Computed density, band gap and formation energy of crystals of space group C2/c

Covered here: 13 crystals of space group C2/c, each with its density, band gap and formation energy as calculated by LDA in CP2K.

| crystal | density (g/cm³) | band gap (eV) | formation energy (eV/atom) |
|---|---|---|---|
| Na3BS3 | 2.17 | 2.3 | -1.04 |
| CO2 | 3.28 | 7.0 | -1.08 |
| Al2Ge2O7 | 4.25 | 3.9 | -2.57 |
| Sc2Ge2O7 | 4.40 | 4.6 | -2.88 |
| SiGe | 4.45 | 0.0 | 0.15 |
| CaSiSnO5 | 4.69 | 3.7 | -2.77 |
| Ga2Ge2O7 | 5.17 | 3.0 | -1.99 |
| CaGeSnO5 | 5.25 | 2.9 | -2.36 |
| SnO2 | 5.35 | 1.3 | -1.53 |
| TiSiGe | 5.74 | 0.0 | -0.54 |
| ZrTi2N3 | 6.36 | 0.0 | -2.21 |
| SnPb2TeS2 | 7.56 | 0.0 | -0.44 |
| BiSbN2F2 | 7.62 | 1.6 | -0.79 |

Sorting by density shows a tendency: the higher the density, the smaller the band gap, with some departures. For BiSbN2F2 (density 7.62 g/cm³, band gap 1.6 eV) and SiGe (density 4.45 g/cm³, band gap 0.0 eV), the tendency fails: the higher density belongs to BiSbN2F2, yet its band gap is larger. Sc2Ge2O7 and SiGe have nearly the same density (4.40 g/cm³ and 4.45 g/cm³) but clearly different band gap: 4.6 eV against 0.0 eV.